# Sheets that contain indium, ionisation energy, electron affinity and band gap

The table below lists 6 sheets that contain indium with their ionisation energy, electron affinity and band gap. All values were calculated with PBEsol+D3(BJ) in GPAW. The atomic positions and cell shapes were relaxed with PBE+D3(BJ) first.

| crystal | form | ionisation energy (eV) | electron affinity (eV) | band gap (eV) |
|---|---|---|---|---|
| InCuTe2 | 2 layers | 4.286 | 3.8 | 0.443 |
| GaInSe2 | 4 layers | 5.137 | 4.5 | 0.597 |
| InSe | turned 180°, Se over Se | 5.576 | 4.4 | 1.158 |
| InS | turned 180°, S over S | 6.098 | 4.7 | 1.445 |
| InTe | single layer | 5.507 | 3.9 | 1.561 |
| GaIn3Se3S | single layer | 6.055 | 4.5 | 1.603 |

Of all crystals here, InCuTe2 comes out with the smallest band gap, 0.443 eV. At the other end is GaIn3Se3S, with 1.603 eV. On the whole, a higher ionisation energy tends to come with a larger band gap. InSe and InTe go against this tendency. With an ionisation energy of 5.576 eV, InSe is above InTe (5.507 eV), while the band gap of InSe, 1.158 eV, is smaller than that of InTe, 1.561 eV.